**Crystals that contain tellurium: band gaps**

Here we compare band gaps for 11 crystals that contain tellurium. The values come from calculations with G0W0@HSE06, run in VASP. Structure relaxation was done separately, with r2SCAN. The formula fixes the mean atomic mass. It is not an output of the calculations.

\begin{tabular}{lrr}
\hline
crystal & mean atomic mass (u) & band gap (eV) \\
\hline
Pb3Te2Se (P-3m1) & 159.30 & 1.21 \\
Pb3Te2Se (I4/mmm) & 159.30 & 0.83 \\
SnPb3Te4 (C2/m) & 156.34 & 0.79 \\
AlGaIn2Te4 (I-42m) & 104.59 & 0.53 \\
SiTe2 (I-42d) & 94.43 & 2.14 \\
Ge3Te2Se (P-3m1) & 92.01 & 0.38 \\
MgTe (NiAs type) & 75.95 & 1.92 \\
Al2TeSe4 (I4/m) & 71.06 & 2.75 \\
ZnBeTeSe (Pmm2) & 70.24 & 2.78 \\
AlGaTeS2 (Cc) & 57.69 & 3.77 \\
Al2TeS2 (I4\_1md) & 49.14 & 4.35 \\
\hline
\end{tabular}

- Mean atomic mass and band gap tend to move in opposite directions. Where the mean atomic mass is higher, the band gap is mostly smaller.
- Take Pb3Te2Se (P-3m1) and Ge3Te2Se. Pb3Te2Se (P-3m1) has the higher mean atomic mass, 159.30 u against 92.01 u. But its band gap is larger, 1.21 eV against 0.38 eV.
- Another case goes against the trend. Compare Pb3Te2Se (I4/mmm) with AlGaIn2Te4. For mean atomic mass, Pb3Te2Se (I4/mmm) leads with 159.30 u, while AlGaIn2Te4 has 104.59 u. For band gap, the order does not follow: Pb3Te2Se (I4/mmm) has 0.83 eV, AlGaIn2Te4 has 0.53 eV, so the value for Pb3Te2Se (I4/mmm) is larger.